Calculated net spin moment per atom, density of states near the Fermi level and surface energy of films that contain cobalt

For 12 films that contain cobalt, the net spin moment per atom, density of states near the Fermi level and surface energy were calculated with PBEsol, using SIESTA. The table collects the results.

```
crystal	crystal structure	film	net moment per atom (μB)	DOS within 0.2 eV of the Fermi level (states/eV per atom)	surface energy (J/m²)
ZrCo2Sn(110)	Heusler	6.6 Å	0.049	0.78	1.95
CoNiB(010)	Ima2	9.8 Å	0.203	0.96	3.60
CoPdSn2(10-10)	P-3m1	3.4 Å	0.302	1.27	1.40
Co3Ge2(11-20)	P-6m2	7.7 Å	0.474	1.13	1.84
CoNiCu2(110)	Pmmm	4.1 Å	0.596	1.16	2.32
CoRu(11-20)	R-3m	5.2 Å	0.743	1.52	3.24
CoAg(11-20)	WC type	8.0 Å	0.852	1.09	1.46
AlFeCoNi(110)	P4mm	4.1 Å	1.055	0.67	2.24
CoNi(001)	Pmmn	12.8 Å	1.217	1.22	3.82
FeCo2Si(110)	Heusler	3.9 Å	1.244	0.81	2.55
CoRh(11-20)	R-3m	3.9 Å	1.267	1.79	2.92
Co4Ni(001)	Immm	18.3 Å	1.444	1.15	3.38
```

The density of states near the Fermi level ranges from 0.67 states/eV per atom for AlFeCoNi(110) to 1.79 states/eV per atom for CoRh(11-20). Sorting by net spin moment per atom leaves the density of states near the Fermi level without a recognisable pattern. FeCo2Si(110) and CoRh(11-20) have nearly the same net spin moment per atom, 1.244 μB and 1.267 μB, but clearly different densities of states near the Fermi level: 0.81 states/eV per atom and 1.79 states/eV per atom.